## Table of films that contain antimony with surface energy, work function and density of states near the Fermi level

Below are 8 films that contain antimony with their surface energy, work function and density of states near the Fermi level. All values are calculated: PBE, run in VASP 6.6.1.

| crystal | crystal structure | film | surface energy (J/m²) | work function (eV) | DOS within 0.2 eV of the Fermi level (states/eV per atom) |
|---|---|---|---|---|---|
| LuZrSb(100) | I4/mmm | 6.4 Å | 1.27 | 3.562 | 1.217 |
| TiSb2(101) | I4/mcm | 8.8 Å | 0.88 | 4.128 | 0.698 |
| GaAlSb2(010) | Cm | 11.2 Å | 0.30 | 4.285 | 0.301 |
| SrCu2Sb2(100) | P4/nmm | 4.6 Å | 0.52 | 3.886 | 0.445 |
| Ti2Sb(001) | I4/mmm | 14.8 Å | 0.91 | 3.544 | 0.951 |
| InPd2Sb(100) | Pmma | 7.9 Å | 0.50 | 4.408 | 0.453 |
| ScSb(001) | rock salt | 8.8 Å | 0.54 | 4.148 | 0.189 |
| In2Ni3Sb2(010) | Cm | 8.1 Å | 0.88 | 4.395 | 0.561 |

The surface energy and the work function tend to move in opposite directions here. In2Ni3Sb2(010) and SrCu2Sb2(100) go against this. In2Ni3Sb2(010) has the higher surface energy (0.88 J/m² against 0.52 J/m²), yet its work function is larger: 4.395 eV against 3.886 eV. The work function is largest for InPd2Sb(100), with 4.408 eV, and smallest for Ti2Sb(001), with 3.544 eV.